Crystals of space group I-42d: volume per atom and formation energy

I calculated the volume per atom and formation energy of 9 crystals of space group I-42d with PET-OMAD-S, using UPET, and collected the results in the following table. No calculation was needed for the mean atomic mass, as it was obtained from the formula of each crystal.

```
crystal	volume per atom (Å³)	formation energy (eV/atom)	mean atomic mass (u)
ZnSnSb2	30.95	-0.021	106.90
MgSiSb2	29.81	-0.023	73.98
ZnCN2	12.98	-0.120	26.35
MgSiAs2	23.38	-0.284	50.56
CdBi2S4	25.74	-0.410	94.09
MgSiP2	20.71	-0.414	28.58
NaGaS2	22.56	-0.965	39.21
Mg2TeSe	29.55	-1.013	63.80
MgSiN2	10.64	-1.280	20.10
```

The volume per atom ranged from 10.64 Å³ for MgSiN2 to 30.95 Å³ for ZnSnSb2. I found that a larger volume per atom usually went together with a higher mean atomic mass. The trend was broken by MgSiSb2 and CdBi2S4: although the volume per atom of MgSiSb2 (29.81 Å³) was larger than that of CdBi2S4 (25.74 Å³), its mean atomic mass (73.98 u) was lower than that of CdBi2S4 (94.09 u).